For 11 point defects in crystals that contain arsenic, the table gives the density of states near the Fermi level, change in volume per atom and distance to the site's neighbours as calculated in VASP 6.6.1 at the PBEsol level.

```
crystal     crystal structure                                            defect  DOS within 0.4 eV of the Fermi level (states/eV per atom)  change in volume (%)  mean distance to neighbours (Å)
Ga2SbAs                   R3m                        Se-doped, cell of 32 atoms                                                       0.14                -0.280                             2.58
MoAs                   I4_1md  5.56% P, +0.5% biaxial strain in the (001) plane                                                       0.65                -0.463                             2.47
TaNb5As3P3                 Cm                                          16.7% Si                                                       0.30                -0.337                             2.59
Ni2BiAs                 P-6m2                        In-doped, cell of 32 atoms                                                       0.59                -0.994                             2.58
In3As2N                  P3m1                                             25% S                                                       0.22                -0.256                             2.62
Ru4AsP                   P4mm                        Zn-doped, cell of 24 atoms                                                       0.97                -0.500                             2.60
Hf2SiAs3                P-4m2                         P-doped, cell of 24 atoms                                                       0.29                -0.996                             2.64
Ga6AsN5                  P3m1                                          5.56% Sn                                                       0.11                 1.651                             2.15
AlIn2AsN2                  Pm                                            25% Se                                                       0.20                14.998                             2.58
Sn4As3                   R-3m                                           16.7% P                                                       0.34                -1.278                             2.78
AlGaAsN                   R3m                        Hg-doped, cell of 28 atoms                                                       0.14                 2.283                             2.51
```

AlIn2AsN2 with 25% Se has the largest change in volume per atom in the table, 14.998 %, and Sn4As3 with 16.7% P has the smallest change in volume per atom, -1.278 %. The change in volume per atom and the density of states near the Fermi level tend to move in opposite directions: a larger change in volume per atom usually comes with a lower density of states near the Fermi level. MoAs with 5.56% P and P-doped Hf2SiAs3 run counter to this tendency. The change in volume per atom of MoAs with 5.56% P (-0.463 %) exceeds that of P-doped Hf2SiAs3 (-0.996 %), whereas the density of states near the Fermi level of MoAs with 5.56% P (0.65 states/eV per atom) is higher than that of P-doped Hf2SiAs3 (0.29 states/eV per atom). The same happens with Zn-doped Ru4AsP and Sn4As3 with 16.7% P: Zn-doped Ru4AsP has the larger change in volume per atom, -0.500 % versus -1.278 %, while its density of states near the Fermi level, 0.97 states/eV per atom, is higher than that of Sn4As3 with 16.7% P, 0.34 states/eV per atom. Averaged over the 4 crystals that contain nitrogen, the change in volume per atom is 4.669 %. For the rest it is -0.693 %.